### Crystals that contain nitrogen: volumes per atom

VASP calculations at the r2SCAN level provide the volumes per atom listed here for 8 crystals that contain nitrogen. Unlike the other columns, the mean atomic mass comes directly from the formula.

| crystal | structure | volume per atom (Å³) | mean atomic mass (u) |
|---|---|---|---|
| Si3N4 | P31c | 10.4 | 20.04 |
| Ga4P3N | P-43m | 17.7 | 48.23 |
| AlN | P6_3mc | 10.4 | 20.49 |
| Al2BiN | P-4m2 | 18.3 | 69.24 |
| LaAl3N4 | Pm | 12.8 | 34.49 |
| ZnSnN2 | P-4m2 | 13.5 | 53.03 |
| AlN | P1 | 10.4 | 20.49 |
| YN | zinc blende | 18.3 | 51.46 |

Crystals with a higher mean atomic mass mostly have a larger volume per atom as well. One exception is ZnSnN2: its mean atomic mass is higher than that of Ga4P3N (53.03 u against 48.23 u), yet its volume per atom is smaller (13.5 Å³ against 17.7 Å³).